Calculated distance to the site's neighbours and maximum atomic spin moment of point defects in crystals that contain manganese

Below, 9 point defects in crystals that contain manganese are listed together with their distance to the site's neighbours and maximum atomic spin moment, which were obtained from PBEsol calculations in the unnamed code.

```json
[
  {"crystal": "LiVMnO4", "crystal structure": "Cmcm", "defect": "6.25% N", "mean distance to neighbours (Å)": 1.7878, "max. spin moment of an atom (μB)": 3.735},
  {"crystal": "MnNiP", "crystal structure": "P-62m", "defect": "16.7% Cu", "mean distance to neighbours (Å)": 2.2759, "max. spin moment of an atom (μB)": 2.055},
  {"crystal": "Mn2SeS", "crystal structure": "C2/m", "defect": "P-doped, +3.6% biaxial strain in the (11-20) plane, cell of 36 atoms", "mean distance to neighbours (Å)": 2.4639, "max. spin moment of an atom (μB)": 3.892},
  {"crystal": "SmMn2Si2", "crystal structure": "I4/mmm", "defect": "10% Mo, −3% biaxial strain in the (001) plane", "mean distance to neighbours (Å)": 2.4640, "max. spin moment of an atom (μB)": 5.348},
  {"crystal": "MnNi", "crystal structure": "CsCl type", "defect": "Cu-doped, cell of 32 atoms", "mean distance to neighbours (Å)": 2.5076, "max. spin moment of an atom (μB)": 3.420},
  {"crystal": "Mn2Ge", "crystal structure": "P6_3/mmc", "defect": "16.7% As", "mean distance to neighbours (Å)": 2.5406, "max. spin moment of an atom (μB)": 2.088},
  {"crystal": "MnAl2Si", "crystal structure": "P6_3/mmc", "defect": "Fe-doped, cell of 32 atoms", "mean distance to neighbours (Å)": 2.5568, "max. spin moment of an atom (μB)": 2.070},
  {"crystal": "MnGaCu2Te4", "crystal structure": "I-4", "defect": "Cd-doped, cell of 32 atoms", "mean distance to neighbours (Å)": 2.7804, "max. spin moment of an atom (μB)": 3.679},
  {"crystal": "MnPt3", "crystal structure": "Cu3Au type", "defect": "Pb-doped, cell of 32 atoms", "mean distance to neighbours (Å)": 2.8283, "max. spin moment of an atom (μB)": 3.818}
]
```

The smallest maximum atomic spin moment was calculated for MnNiP with 16.7% Cu and the largest for SmMn2Si2 with 10% Mo, with values of 2.055 μB and 5.348 μB respectively. The distance to the site's neighbours does not follow the maximum atomic spin moment in any clear way here. The maximum atomic spin moment of LiVMnO4 with 6.25% N, 3.735 μB, is close to that of Cd-doped MnGaCu2Te4, 3.679 μB. The distance to the site's neighbours, however, is 1.7878 Å for LiVMnO4 with 6.25% N and 2.7804 Å for Cd-doped MnGaCu2Te4.